Table of net spin moment per atom, bulk modulus and Young's modulus for crystals of three elements

The table lists the net spin moment per atom, bulk modulus and Young's modulus of 6 crystals of three elements, as calculated with PBE in VASP.

| crystal | structure | net moment per atom (μB) | bulk modulus (GPa) | Young's modulus (GPa) |
|---|---|---|---|---|
| HfCrN2 | P4/mmm | 0.718 | 239 | 390 |
| Fe2CoAu | Pmmm | 1.760 | 158 | 136 |
| Fe2NiRu | P4/mmm | 1.679 | 142 | 114 |
| Fe2CoAg | Pmmm | 1.756 | 134 | 116 |
| Li4FeF7 | F-43m | 0.417 | 55 | 46 |
| Li6MnCl8 | Fm-3m | 0.333 | 28 | 41 |

As a rule, crystals whose Young's modulus is higher also have a higher bulk modulus. One departure is seen for Fe2CoAg, whose Young's modulus of 116 GPa is higher than the 114 GPa of Fe2NiRu, while its bulk modulus of 134 GPa is lower than the 142 GPa of Fe2NiRu. The highest Young's modulus in the table is found for HfCrN2 (390 GPa), the lowest for Li6MnCl8 (41 GPa).